This table covers 6 crystals of space group P4mm that contain copper. For each one it gives the density of states near the Fermi level and Fermi velocity. We calculated these with vdW-DF-cx, using SIESTA. The crystal structures were relaxed with PBEsol before these calculations.

| crystal | DOS within 0.2 eV of the Fermi level (states/eV per atom) | mean Fermi velocity (×10⁵ m/s) |
|---|---|---|
| AlCoNiCu | 0.956 | 2.32 |
| AlNiCuRu | 0.978 | 2.90 |
| TiAlCoCu | 0.684 | 3.08 |
| AlNiCuIr | 0.688 | 3.10 |
| AlNiCuMo | 0.511 | 4.60 |
| CuBiO2 | 0.180 | 5.38 |

In most cases, a higher Fermi velocity goes with a lower density of states near the Fermi level. There may be exceptions. Compare AlNiCuRu with AlCoNiCu. The Fermi velocity is higher for AlNiCuRu (2.90 ×10⁵ m/s) than for AlCoNiCu (2.32 ×10⁵ m/s). But the density of states near the Fermi level of AlNiCuRu (0.978 states/eV per atom) is higher than that of AlCoNiCu (0.956 states/eV per atom). AlNiCuRu has the highest density of states near the Fermi level in the table, at 0.978 states/eV per atom. CuBiO2 has the lowest density of states near the Fermi level, at 0.180 states/eV per atom.